**Calculated densities of states near the Fermi level for crystals that contain tungsten**

What follows is a table of densities of states near the Fermi level for 11 crystals that contain tungsten, computed with PBE in CP2K. For the crystal structures, a relaxation with another method, PBEsol, was done first. Unlike the other columns, the mean atomic mass is simply worked out from the formula and is not a computed result.

```
crystal,structure,DOS within 0.2 eV of the Fermi level (states/eV per atom),mean atomic mass (u)
HfWN2,P-6m2,0.168,98
Sr2ReWO6,Fm-3m,0.314,64
WMoN2,P6_3/mmc,0.353,77
NbW2,I4/mmm,0.395,154
WSiSe5,I4mm,0.401,87
Ba2CuWO6,Fm-3m,0.413,62
K2ZrWSe6,P4/mmm,0.464,83
WMo,Pmm2,0.532,140
Nb2WMo3,Cmm2,0.569,110
WMoN,I4_1md,0.619,98
KLiWCl6,F-43m,0.989,49
```

I could not find any clear connection between the density of states near the Fermi level and the mean atomic mass in these crystals. Although NbW2 and WSiSe5 hardly differ in density of states near the Fermi level (0.395 states/eV per atom, 0.401 states/eV per atom), they differ clearly in mean atomic mass (154 u, 87 u).